The table lists Debye temperature and maximum zone-centre phonon frequency without LO shift for 12 crystals of four elements, calculated with PET-OMat-S in UPET.

| crystal | structure | elastic Debye temperature (K) | max. phonon at Γ, no LO shift (cm⁻¹) |
|---|---|---|---|
| In4CuAuSn4 | C2 | 147.6 | 153 |
| InCuAuSb | P3m1 | 183.8 | 191 |
| MnFe2Ni5Pt2 | P4mm | 360.8 | 266 |
| In2B2AsP3 | Pm | 301.6 | 654 |
| Cr2AlGaO6 | R3 | 723.9 | 673 |
| AlNi2SbO6 | R3 | 644.6 | 694 |
| Al3Ga3Sb2N4 | Cm | 431.7 | 627 |
| HfTiRu4Si4 | P4/mmm | 364.8 | 509 |
| Al4Ir2Ru2Mo | P3m1 | 238.0 | 333 |
| Mn3Co3AsP2 | P-6 | 480.4 | 392 |
| TiTaAlCo | Pmmm | 324.6 | 391 |
| Cd3TeSeS | Imm2 | 182.6 | 232 |

Debye temperature ranges from 147.6 K for In4CuAuSn4 to 723.9 K for Cr2AlGaO6. The table shows a tendency for Debye temperature to follow maximum zone-centre phonon frequency without LO shift. Crystals with a higher maximum zone-centre phonon frequency without LO shift mostly have a higher Debye temperature. The tendency does not hold for In2B2AsP3 and Mn3Co3AsP2. Despite a higher maximum zone-centre phonon frequency without LO shift (654 cm⁻¹ against 392 cm⁻¹), In2B2AsP3 has a lower Debye temperature, 301.6 K against 480.4 K. The 3 crystals that contain indium have a mean Debye temperature of 211.0 K. The others average 416.8 K.